### Band gap, formation energy and mean nearest-neighbour distance for a set of crystals that contain germanium

We calculate the band gap, formation energy and mean nearest-neighbour distance of 8 crystals that contain germanium with PBEsol, using VASP 6.6.1, and collect the values in the table below.

```
crystal	structure	band gap (eV)	formation energy (eV/atom)	mean nearest-neighbour distance (Å)
GePbC	P-3m1	0.00	0.878	2.0826
SiGe2	P-3m1	0.43	0.009	2.3961
Ge4TeSe2S5	Cm	0.00	-0.163	2.4561
SiGe3O8	P2	2.56	-1.999	1.8256
CsKGe2Cl6	P4/mmm	0.53	-1.348	2.7977
Mg3CdSi2Ge2N8	P1	2.45	-0.853	1.8642
SiGe4Sn	P2_1	0.00	0.036	2.4431
CaGe2Sn2	P-3m1	0.00	-0.246	2.8387
```

On the whole, the band gap falls as the formation energy rises, with some exceptions. Compared with CaGe2Sn2, SiGe2 has a higher formation energy, 0.009 eV/atom against -0.246 eV/atom, but a band gap that is larger, 0.43 eV against 0.00 eV. Averaged over the 4 crystals that contain silicon, the band gap is 1.36 eV, compared with 0.13 eV for the rest.